### Density and formation energy for a set of crystals of three elements

For 19 crystals of three elements, we calculated the density and formation energy with PET-OMAD-S, using UPET. The results are collected in the table.

| crystal | structure | density (g/cm³) | formation energy (eV/atom) |
|---|---|---|---|
| SiGe4Pb3 | P-43m | 6.8 | 0.2451 |
| HgSiSb2 | R3m | 6.4 | 0.2258 |
| SrCa4La3 | Im-3m | 3.5 | 0.1578 |
| AlSb2As3 | P3m1 | 4.5 | 0.0443 |
| SnAs2Te4 | I-4m2 | 6.4 | 0.0272 |
| AlCuW | Imma | 11.5 | -0.0841 |
| GaIn2N3 | Cm | 6.7 | -0.1745 |
| ScGa2Mo | Pmm2 | 7.0 | -0.2287 |
| TaNb3Al8 | Cm | 5.9 | -0.3186 |
| Ga3As2P | Imm2 | 5.0 | -0.3395 |
| Zn4CdTe5 | I-4m2 | 5.8 | -0.3935 |
| TiNb3H8 | Pm-3m | 6.2 | -0.3954 |
| SrCaGa8 | Cmmm | 5.7 | -0.4119 |
| Ca2GaPb | Amm2 | 5.3 | -0.5234 |
| Li3VTe4 | P-43m | 3.5 | -0.5411 |
| HfTi7Si8 | Pmmm | 5.3 | -0.6014 |
| BaPd2As2 | I4/mmm | 8.0 | -0.7577 |
| Y2AlSi2 | Immm | 4.4 | -0.8013 |
| NbPbS2 | P6_3/mmc | 7.1 | -0.9818 |

For these crystals, knowing the formation energy tells you little about the density.